Band gap and mean nearest-neighbour distance for a set of films that contain aluminium

We calculated the band gap and mean nearest-neighbour distance of 11 films that contain aluminium with r2SCAN, using the unnamed plane-wave code, and collected the results in the table below.

```
crystal             crystal structure    film  band gap (eV)  mean nearest-neighbour distance (Å)
AlIn4Sb3As2(11-20)                R3m   6.8 Å           0.53                                 2.67
TiAlRu2(110)                   P4/mmm   4.3 Å           0.00                                 2.52
Al2CoIr(110)                  Heusler   8.3 Å           0.00                                 2.48
AlAs(10-10)                  wurtzite  13.9 Å           1.84                                 2.42
AlGaAsP(010)                       Cm  17.7 Å           1.34                                 2.38
Al4GaAsP4(11-20)                  R3m   5.8 Å           0.70                                 2.35
Mg2AlAgS4(100)                  I-42m   5.7 Å           2.03                                 2.27
Ta2AlC(11-20)                P6_3/mmc   6.1 Å           0.00                                 2.24
Al2In2S5O(100)                     C2  13.6 Å           1.36                                 2.22
Al5GaN6(10-10)                   P31m  14.1 Å           3.49                                 1.86
NbAlO4(100)                      P2_1   4.9 Å           3.59                                 1.84
```

Looking at the mean nearest-neighbour distance, AlIn4Sb3As2(11-20) comes out on top with 2.67 Å, and NbAlO4(100) comes last with 1.84 Å. As a rule of thumb for this table, the larger the mean nearest-neighbour distance, the smaller the band gap, although the trend is not strict. The trend does not hold for AlAs(10-10) and Ta2AlC(11-20). The mean nearest-neighbour distance is 2.42 Å for AlAs(10-10) and 2.24 Å for Ta2AlC(11-20), while the band gap is 1.84 eV for AlAs(10-10), which is larger than the 0.00 eV of Ta2AlC(11-20). A further exception shows up for AlIn4Sb3As2(11-20) and Al2CoIr(110). With 2.67 Å against 2.48 Å, AlIn4Sb3As2(11-20) has the larger mean nearest-neighbour distance of the two, while its band gap (0.53 eV) is larger than that of Al2CoIr(110) (0.00 eV). For Mg2AlAgS4(100) the mean nearest-neighbour distance is 2.27 Å and for Ta2AlC(11-20) it is 2.24 Å, which is nearly the same. The band gaps differ clearly, though, at 2.03 eV and 0.00 eV.